Calculations with r2SCAN+rVV10 in VASP give the volume per atom, lattice parameter c and density of states near the Fermi level of 6 crystals of the NiAs type that contain sulfur. The table collects the results. Unlike the other columns, the mean atomic mass requires no calculation. The formula determines it.

```
crystal  volume per atom (Å³)  c (Å)  DOS within 0.2 eV of the Fermi level (states/eV per atom)  mean atomic mass (u)
SnS                    24.430  7.310                                                        0.2                  75.4
GeS                    19.964  6.719                                                        0.1                  52.3
TiS                    14.749  6.420                                                        0.6                  40.0
ScS                    17.939  6.369                                                        0.5                  38.5
BS                     10.832  5.413                                                        0.2                  21.4
NiS                    13.032  5.199                                                        0.6                  45.4
```

A trend is visible. Crystals with a larger lattice parameter c mostly show a larger volume per atom. TiS is an exception. Its lattice parameter c is larger than that of ScS (6.420 Å against 6.369 Å). Yet its volume per atom, 14.749 Å³, is smaller than that of ScS, 17.939 Å³. The volume per atom spans a range from 10.832 Å³ for BS to 24.430 Å³ for SnS.